For 14 crystals of three elements, the bulk modulus, volume per atom and maximum zone-centre phonon frequency without LO shift were determined by calculation. The method was PBE and the code was VASP 6.6.1.

```
crystal,structure,bulk modulus (GPa),volume per atom (Å³),"max. phonon at Γ, no LO shift (cm⁻¹)"
Al4CuRh,I422,116,15.3,339.08
Rb2PtSi2,P-3m1,21,41.9,649.80
ZrGeO4,Pmn2_1,198,11.4,759.67
HfGeO4,Cmmm,208,11.3,774.17
Na6BiAs,P-6m2,20,28.5,199.22
Al3NiRu,I4mm,159,13.4,411.47
AlInAu,half-Heusler,78,21.5,179.71
TiGeO4,Cmmm,204,10.3,771.59
ZnCuO2,P-4m2,127,12.1,484.95
SrTiO3,R3m,129,12.3,543.03
ZnSiCl6,R-3,31,21.5,351.25
Pb6SeS5,C2/m,52,27.4,212.69
Mg4SnN4,P-43m,109,13.4,592.47
In2TlP3,I-4m2,54,27.1,300.82
```

In broad terms, the volume per atom tends to be smaller where the maximum zone-centre phonon frequency without LO shift is higher. Comparing Rb2PtSi2 with Al4CuRh illustrates a departure from the trend. With a maximum zone-centre phonon frequency without LO shift of 649.80 cm⁻¹ against 339.08 cm⁻¹, Rb2PtSi2 might be expected to follow the pattern, yet its volume per atom of 41.9 Å³ is larger than the 15.3 Å³ found for Al4CuRh. Across the table, the maximum zone-centre phonon frequency without LO shift spans from 179.71 cm⁻¹ in AlInAu up to 774.17 cm⁻¹ in HfGeO4.